**Crystals of space group R-3m that contain scandium: band gaps**

For 6 crystals of space group R-3m that contain scandium I calculated the band gaps with WC, using FLEUR, and collected the results below. All structures come from an earlier relaxation with PBE. No calculation is behind the mean atomic mass. It is read off the formula.

```
crystal   band gap (eV)  mean atomic mass (u)
NaScF4             6.11                 23.99
Y2ScInN4           0.80                 49.20
Y2ScGaN4           0.56                 43.56
Y2ScAlN4           0.25                 38.22
YSc                0.00                 66.93
ScAlAs2            0.00                 55.45
```

Going down the group in Y2ScAlN4 0.25 eV, Y2ScGaN4 0.56 eV, Y2ScInN4 0.80 eV, the band gap rises at each step. Mean atomic mass and band gap tend to move in opposite directions here. The crystals with a higher mean atomic mass mostly show a smaller band gap. This does not hold for Y2ScInN4 and Y2ScAlN4, though: the mean atomic mass of Y2ScInN4 is higher (49.20 u compared with 38.22 u), yet its band gap is larger than that of Y2ScAlN4 (0.80 eV compared with 0.25 eV).